Below are calculated values for 12 crystals of space group Pmm2. The table gives the degree of spin polarisation near the Fermi level and density of states near the Fermi level, computed with PW91 in FLEUR. Before these calculations, the structures had been relaxed with PBE. The calculations do not give the mean atomic mass. It is derived from the formula of each crystal.

```
crystal     mean atomic mass (u)  degree of spin polarisation (%)  DOS within 0.2 eV of the Fermi level (states/eV per atom)
CoNi3PdPt3                 115.8                               59                                                       1.37
FeCoNi3Pt3                 109.5                               69                                                       1.21
FeNi2Ir                     91.4                                2                                                       1.18
MnCoPd3Pt3                 127.3                               32                                                       1.12
MnCoNi3Pt3                 109.4                               54                                                       1.10
MnCoNi3Pd3                  76.2                               70                                                       1.09
Fe3Ni5                      57.6                               64                                                       0.99
Fe3Co5                      57.8                               59                                                       0.90
MnFe3CoPd3                  75.1                               66                                                       0.89
Fe3Pd5                      87.5                               64                                                       0.80
Fe3Cu5                      60.7                               50                                                       0.66
TaCrN2                      65.2                               13                                                       0.47
```

The mean atomic mass does not follow the degree of spin polarisation near the Fermi level in any clear way here. The highest degree of spin polarisation near the Fermi level belongs to MnCoNi3Pd3, at 70 %. The lowest belongs to FeNi2Ir, at 2 %.